# Calculated Debye temperature, bulk modulus and Young's modulus for crystals that contain caesium

In this exercise we look at 10 crystals that contain caesium. Their Debye temperature, bulk modulus and Young's modulus were calculated with PBEsol, using the unnamed code, and are listed in the table.

| crystal | structure | elastic Debye temperature (K) | bulk modulus (GPa) | Young's modulus (GPa) |
|---|---|---|---|---|
| Cs3La2LuS6 | C2/m | 234.7 | 42 | 59.19 |
| Cs2PbO3 | Cmcm | 149.3 | 41 | 28.08 |
| Cs4Ag3AuO4 | Fmm2 | 140.7 | 25 | 24.65 |
| Cs2ZrBr6 | Fm-3m | 119.2 | 11 | 15.50 |
| CsRbO2 | Imm2 | 129.0 | 26 | 14.90 |
| CsSb4F13 | I-4 | 168.9 | 19 | 21.01 |
| CsCd4P3 | R-3m | 230.9 | 45 | 59.25 |
| CsSnI3 | cubic perovskite | 125.6 | 18 | 21.66 |
| Cs2SnF6 | Fm-3m | 137.6 | 14 | 14.96 |
| Cs3NbO8 | I-42m | 199.4 | 30 | 30.71 |

In most cases, a crystal with a higher Debye temperature also has a higher bulk modulus. CsSb4F13 goes against this tendency. Its Debye temperature is higher than that of CsRbO2 (168.9 K against 129.0 K), yet its bulk modulus, 19 GPa, is lower than the 26 GPa of CsRbO2. CsCd4P3 has the highest bulk modulus in the table, 45 GPa, and Cs2ZrBr6 the lowest, 11 GPa.